**A look at distance to the site's neighbours and density of states near the Fermi level in point defects in crystals that contain vanadium**

The table below lists the distance to the site's neighbours and density of states near the Fermi level of 8 point defects in crystals that contain vanadium, all calculated with LDA in CP2K.

```
crystal	crystal structure	defect	mean distance to neighbours (Å)	DOS within 0.4 eV of the Fermi level (states/eV per atom)
Zr2V3Fe	R-3m	12.5% Sc	2.969	1.001
VS2	CdI2 type	5.56% Sb	2.711	0.588
VSiC2	P3m1	12.5% Bi	2.299	0.389
V2AlC	P6_3/mmc	25% Zn	2.771	0.533
VMoS4	P-6m2	25% As	2.620	0.428
TiVSi4	P2_1/m	12.5% Zn	2.682	0.350
VInP2I2	P-6m2	Cl-doped, cell of 24 atoms	2.759	0.492
VSn2	Fddd	12.5% Sb	3.206	0.643
```

Here distance to the site's neighbours and density of states near the Fermi level go hand in hand. Where the distance to the site's neighbours is larger, the density of states near the Fermi level is usually higher too. V2AlC with 25% Zn and VS2 with 5.56% Sb go against this trend. V2AlC with 25% Zn has the larger distance to the site's neighbours (2.771 Å against 2.711 Å), yet its density of states near the Fermi level is lower, at 0.533 states/eV per atom against 0.588 states/eV per atom. Of all the crystals here, Zr2V3Fe with 12.5% Sc has the highest density of states near the Fermi level (1.001 states/eV per atom) and TiVSi4 with 12.5% Zn the lowest (0.350 states/eV per atom).